### Results for crystals of two elements: density of states near the Fermi level and Fermi velocity

Using Elk, the density of states near the Fermi level and Fermi velocity of 7 crystals of two elements were calculated with RPBE+SOC. The results are tabulated below. The crystal structures had been relaxed beforehand with PBEsol.

| crystal | DOS within 0.2 eV of the Fermi level (states/eV per atom) | mean Fermi velocity (×10⁵ m/s) |
|---|---|---|
| ZrRu3 (Cu3Au type) | 1.1 | 4.69 |
| TaGe (zinc blende) | 0.8 | 3.64 |
| RuSi2 (fluorite) | 0.7 | 5.57 |
| ZrIr3 (Cu3Au type) | 0.7 | 4.98 |
| NbC (rock salt) | 0.4 | 8.16 |
| CoSi2 (fluorite) | 0.3 | 7.45 |
| NiSi2 (fluorite) | 0.3 | 6.56 |

- Crystals with a higher density of states near the Fermi level mostly have a lower Fermi velocity.
- One exception is given by NbC and NiSi2, with values of density of states near the Fermi level of 0.4 states/eV per atom and 0.3 states/eV per atom and values of Fermi velocity of 8.16 ×10⁵ m/s and 6.56 ×10⁵ m/s. Here the crystal with the higher density of states near the Fermi level, NbC, has the higher Fermi velocity.
- The mean density of states near the Fermi level is 0.4 states/eV per atom for the 3 crystals that contain silicon and 0.8 states/eV per atom for all others.